For 7 crystals of space group P-3m1, the table gives the volume per atom, elastic constant C13, elastic constant C44 and elastic constant C11. These values come from calculations with PBEsol, carried out in GPAW.

| crystal | volume per atom (Å³) | C13 (GPa) | C44 (GPa) | C11 (GPa) |
|---|---|---|---|---|
| Cs2NaI3 | 47.2 | 10.16 | 9.20 | 15 |
| K2AgBr3 | 29.9 | 19.09 | 13.04 | 30 |
| Sc2Se3 | 24.1 | 7.12 | 0.91 | 95 |
| Ge3Se2S | 20.6 | 46.75 | 72.95 | 133 |
| PdPtSe2 | 18.2 | 112.77 | 5.63 | 151 |
| LiIrS2 | 15.6 | 40.30 | 31.34 | 205 |
| Y2O3 | 13.2 | 101.43 | 88.98 | 261 |

The volume per atom spans from 13.2 Å³ for Y2O3 up to 47.2 Å³ for Cs2NaI3. Sorting the crystals by elastic constant C11 gives exactly the reverse of the order by volume per atom, with no exception.